Lattice parameter c and maximum zone-centre phonon frequency without LO shift in crystals of space group Ccce, computed values

Using UPET 0.3.1 with PET-OMat-S, lattice parameter c and maximum zone-centre phonon frequency without LO shift were calculated for 8 crystals of space group Ccce. The table gives the results.

```
crystal  c (Å)  max. phonon at Γ, no LO shift (cm⁻¹)
PdSb4    6.513                                   117
Al4Cu    5.611                                   318
Al4Pd    5.558                                   334
Al4Pt    5.651                                   339
In4Ni    6.229                                   180
Mg4Pd    6.194                                   257
CuSn4    6.351                                   148
AuSi4    5.620                                   370
```

In general, the maximum zone-centre phonon frequency without LO shift falls as the lattice parameter c rises, with a few departures. Al4Pt and Al4Cu go against this: Al4Pt has the larger lattice parameter c (5.651 Å against 5.611 Å), yet its maximum zone-centre phonon frequency without LO shift is higher, 339 cm⁻¹ against 318 cm⁻¹.

Likewise for AuSi4 against Al4Pd: the lattice parameter c of AuSi4 is larger, 5.620 Å against 5.558 Å, yet its maximum zone-centre phonon frequency without LO shift is higher, 370 cm⁻¹ against 334 cm⁻¹. Of all entries, AuSi4 has the highest maximum zone-centre phonon frequency without LO shift (370 cm⁻¹) and PdSb4 the lowest (117 cm⁻¹). Mean maximum zone-centre phonon frequency without LO shift: 330 cm⁻¹ for the 3 crystals that contain aluminium, 214 cm⁻¹ for all others.